**Surface energy and mean nearest-neighbour distance of films with (001) faces**

Below are 11 films with (001) faces with their surface energy and mean nearest-neighbour distance. All values were calculated with CHGNet 0.3.0 using the chgnet package.

| crystal | crystal structure | film | surface energy (J/m²) | mean nearest-neighbour distance (Å) |
|---|---|---|---|---|
| Ti(001) | fcc | 8.2 Å | 0.83 | 2.8072 |
| ZrHfO4(001) | P2_1/c | 8.0 Å | 1.06 | 2.0257 |
| MgTa2O6(001) | P4_2/mnm | 9.2 Å | 1.49 | 1.8985 |
| Si(001) | I4_1/amd | 10.6 Å | 0.26 | 2.4413 |
| Rh(001) | fcc | 13.2 Å | 1.78 | 2.6870 |
| WSi2(001) | I4/mmm | 11.8 Å | 0.61 | 2.5805 |
| Cu(001) | fcc | 10.9 Å | 1.02 | 2.5377 |
| Fe(001) | fcc | 8.7 Å | 1.50 | 2.4719 |
| HfO2(001) | rutile | 8.0 Å | 1.66 | 2.0066 |
| Co(001) | fcc | 8.7 Å | 1.61 | 2.4140 |
| FeNi(001) | Cccm | 3.7 Å | 1.82 | 2.4655 |

In this table the surface energy and the mean nearest-neighbour distance show no clear relation. Compare MgTa2O6(001) and Fe(001): close in surface energy (1.49 J/m², 1.50 J/m²), they are well apart in mean nearest-neighbour distance (1.8985 Å, 2.4719 Å). Of all the entries, FeNi(001) has the highest surface energy, at 1.82 J/m². The lowest surface energy, 0.26 J/m², is found for Si(001).